**Computed defect formation energy and outward shift of the neighbours for lanthanum vacancies**

This table contains the defect formation energy and outward shift of the neighbours of 16 lanthanum vacancies. All values were obtained from calculations with r2SCAN in the unnamed code.

| crystal | crystal structure | defect | defect formation energy (eV) | mean outward shift of neighbours (Å) |
|---|---|---|---|---|
| La2Ti2O7 | Fd-3m | La vacancy, cell of 43 atoms | 13.10 | -0.1 |
| LaAs | rock salt | La vacancy, cell of 31 atoms | 7.34 | 0.1 |
| KLaZnH6 | P3m1 | La vacancy, cell of 53 atoms | 6.93 | 0.3 |
| La2O3 | P-3m1 | La vacancy, cell of 29 atoms | 4.39 | 0.3 |
| LaSi2 | I4_1/amd | La vacancy, cell of 29 atoms | 3.77 | 0.0 |
| LaRu2As2 | I4/mmm | La vacancy, cell of 24 atoms | 3.54 | 0.0 |
| LaMgGa | P-62m | La vacancy, cell of 26 atoms | 3.18 | 0.0 |
| LaFeSi | P4/nmm | La vacancy, cell of 23 atoms | 3.07 | 0.0 |
| LaIr3B2 | P6/mmm | La vacancy, cell of 35 atoms | 3.03 | 0.0 |
| La2Al2I | P6_3/mmc | La vacancy, cell of 29 atoms | 2.78 | 0.0 |
| La5Sn3 | P6_3/mcm | La vacancy (15-fold site), cell of 31 atoms | 2.47 | 0.0 |
| La8Pt5Ir | I-4 | La vacancy (next to 3 Pt), cell of 27 atoms | 2.06 | 0.3 |
| La4Mg3Zn | Im-3m | La vacancy, cell of 31 atoms | 2.03 | -0.1 |
| LaB5C | P4mm | La vacancy, cell of 55 atoms | 1.88 | 0.0 |
| LaH2 | fluorite | La vacancy, cell of 47 atoms | 1.25 | 0.3 |
| La5Sb3 | P6_3/mcm | La vacancy (8-fold site), cell of 31 atoms | -0.59 | 0.0 |

For the crystals considered here, the outward shift of the neighbours and the defect formation energy vary largely independently of each other. The defect formation energy ranges from -0.59 eV for the La vacancy in La5Sb3 to 13.10 eV for the La vacancy in La2Ti2O7. Energies are reported for neutral defects, the atoms being exchanged with the pure elements.